## Summary of band gaps for crystals that contain silicon

Below are 14 crystals that contain silicon. Their band gaps were calculated using RPBE as implemented in GPAW 26.7.0. The crystal structures had been relaxed beforehand with PBEsol. The mean atomic mass column is derived from the formula and is not a result of the runs.

| crystal | structure | band gap (eV) | mean atomic mass (u) |
|---|---|---|---|
| Si5GeN8 | I-4 | 3.8 | 23 |
| Mg2SiSnO6 | R3 | 3.7 | 29 |
| SiC | wurtzite | 2.3 | 20 |
| SnSiO4 | P2_1/c | 2.2 | 35 |
| Ca2TiSiO6 | P4/mmm | 1.9 | 25 |
| ZnCdSi2S6 | R3 | 1.6 | 43 |
| ZrSi4C5 | P3m1 | 0.6 | 26 |
| Si5Ge2C3 | C2 | 0.6 | 32 |
| Si5Ge | Pm | 0.5 | 36 |
| SiGe3 | P6_3mc | 0.4 | 61 |
| NiPdSi2 | Pmn2_1 | 0.0 | 55 |
| CoSi | Pnma | 0.0 | 44 |
| MnRu2Si | Heusler | 0.0 | 71 |
| ZnRu2Si | P4/mmm | 0.0 | 74 |

Splitting the table, the 3 crystals that contain oxygen give a mean band gap of 2.6 eV, the remainder 0.9 eV. Crystals with a larger band gap tend to have a lower mean atomic mass. One exception is SnSiO4, whose band gap of 2.2 eV is larger than the 0.6 eV of ZrSi4C5, whilst its mean atomic mass, 35 u, is higher than 26 u.